VASP 6.6.1 was used with SG4 for all entries. The table holds shear modulus and elastic constant C13. It covers 11 crystals that contain gallium.

| crystal | shear modulus (GPa) | C13 (GPa) |
|---|---|---|
| GaAgHg2Te4 (I-42m) | 15 | 38.86 |
| Ga2TeS2 (I4_1md) | 20 | 12.13 |
| Ga2In5Sb7 (R3m) | 21 | 27.18 |
| Ga3CuP2Se2 (P-4m2) | 38 | 60.87 |
| Sc2AlGa (P4/mmm) | 39 | 73.52 |
| Sc2GaAg (P4/mmm) | 40 | 75.81 |
| Al4GaAs3P2 (I-4m2) | 42 | 59.50 |
| Sc2GaCu (P4/mmm) | 47 | 75.04 |
| Sc2ZnGa (P4/mmm) | 49 | 70.74 |
| Al4GaAs3N2 (I-4m2) | 49 | 78.91 |
| Ga2In5N7 (R3m) | 57 | 87.98 |

Among these crystals, Ga2In5N7 has the highest elastic constant C13. Ga2TeS2 has the lowest one. A higher shear modulus mostly goes with a higher elastic constant C13. The link is not strict. Sc2ZnGa and Sc2GaAg break this trend. Sc2ZnGa has the higher shear modulus of the two, 49 GPa against 40 GPa. Yet its elastic constant C13 is lower: 70.74 GPa against 75.81 GPa.